# The elastic constant C44 and estimated Vickers hardness of crystals that contain phosphorus

Below are calculated values for 19 crystals that contain phosphorus. The table gives the elastic constant C44 and estimated Vickers hardness, computed with PET-OMAD-S in UPET.

```
crystal,C44 (GPa),estimated Vickers hardness (GPa)
In4SbP3 (R3m),17.17,3.39
In3SbP2 (P3m1),22.77,3.66
In6As5P (P3m1),22.78,3.98
Ga3InSb3P (R3m),23.44,3.85
Al3In2As2P3 (R3m),28.56,5.01
Al6SbAs2P3 (P3m1),29.26,5.08
Ga5Sb2As2P (R3m),29.73,4.98
AlGa2In2P5 (R3m),31.51,5.49
Al6As5P (P3m1),32.60,5.61
Al7As5P2 (R3m),32.76,5.68
Al5As2P3 (R3m),34.56,5.96
In4AsPN2 (P-42m),37.32,5.58
Al5B2P7 (R3m),44.03,7.38
Al4SbAsP2 (P-42m),45.95,5.40
AlGa4P5 (I-4m2),57.50,6.66
Al2GaPN2 (P3m1),62.57,9.75
Al2B6AsP7 (P3m1),65.72,11.20
Al5GaPN5 (P3m1),82.60,12.80
B5SbAs2P2 (R3m),89.99,15.32
```

As a tendency, the estimated Vickers hardness is higher in crystals whose elastic constant C44 is higher. An exception to the trend: Al4SbAsP2 has a higher elastic constant C44 than Al7As5P2 (45.95 GPa against 32.76 GPa), but a lower estimated Vickers hardness (5.40 GPa against 5.68 GPa). The mean elastic constant C44 is 66.58 GPa for the 3 crystals that contain boron, and 36.94 GPa for the others. The highest elastic constant C44 belongs to B5SbAs2P2, at 89.99 GPa. The lowest belongs to In4SbP3, at 17.17 GPa.